## Volume per atom, minimum optical phonon frequency and density of crystals of space group C2/m

For this part of the report we calculated the volume per atom, minimum optical phonon frequency and density of 9 crystals of space group C2/m using PET-MAD-S 1.6+D3(BJ) in UPET, and the results are collected in the table.

| crystal | volume per atom (Å³) | min. optical phonon at Γ (cm⁻¹) | density (g/cm³) |
|---|---|---|---|
| Bi4Te2Se3S | 30.2 | 37.25 | 7.48 |
| GaTe | 30.3 | 43.76 | 5.40 |
| Sc4InN5 | 11.4 | 144.82 | 5.30 |
| SnSeS | 24.6 | 66.25 | 5.16 |
| Zr2Hf3S10 | 22.5 | 48.11 | 5.11 |
| Sc4GaN5 | 10.8 | 118.06 | 4.91 |
| Sc4AlN5 | 10.6 | 218.73 | 4.35 |
| Li4AgF5 | 9.5 | 71.37 | 4.04 |
| BaC2 | 23.2 | 45.05 | 3.85 |

When we compare the volume per atom with the minimum optical phonon frequency, we see that a larger volume per atom usually comes with a lower minimum optical phonon frequency. This does not hold for Sc4InN5 and Li4AgF5, though: the volume per atom of Sc4InN5 is larger (11.4 Å³ compared with 9.5 Å³), yet its minimum optical phonon frequency is higher than that of Li4AgF5 (144.82 cm⁻¹ compared with 71.37 cm⁻¹).